**Effective electron mass and mean nearest-neighbour distance of sheets that contain bismuth**

We start from a table of 9 sheets that contain bismuth. The columns give the effective electron mass and mean nearest-neighbour distance, which were obtained from PBE+D3(BJ) calculations run in the unnamed plane-wave code.

<table>
<tr><th>crystal</th><th>form</th><th>electron mass (mₑ)</th><th>mean nearest-neighbour distance (Å)</th></tr>
<tr><td>Bi2Te3</td><td>2 layers</td><td>0.08</td><td>3.0970</td></tr>
<tr><td>BiSbTe3</td><td>3 layers</td><td>0.09</td><td>3.0580</td></tr>
<tr><td>Bi3SbTe5Se</td><td>single layer</td><td>0.10</td><td>2.9950</td></tr>
<tr><td>Bi2Sb2Te5Se</td><td>2 layers</td><td>0.09</td><td>2.9936</td></tr>
<tr><td>Bi2Se3</td><td>3 layers</td><td>0.10</td><td>2.9026</td></tr>
<tr><td>InBi2SbTe4S2</td><td>3 layers</td><td>0.14</td><td>2.8795</td></tr>
<tr><td>InBiSe3</td><td>single layer</td><td>0.14</td><td>2.7979</td></tr>
<tr><td>BiSbS2I2</td><td>single layer</td><td>0.27</td><td>2.7568</td></tr>
<tr><td>CaBiS2F</td><td>single layer</td><td>0.11</td><td>2.5048</td></tr>
</table>

If we sort by mean nearest-neighbour distance, Bi2Te3 comes out on top with 3.0970 Å and CaBiS2F ends up last with 2.5048 Å. As a rule, a larger mean nearest-neighbour distance tends to come with a smaller effective electron mass in this table, though not in every case. A departure from this is found for InBi2SbTe4S2 and CaBiS2F. Although the mean nearest-neighbour distance of InBi2SbTe4S2 is larger (2.8795 Å versus 2.5048 Å), its effective electron mass is larger (0.14 mₑ versus 0.11 mₑ).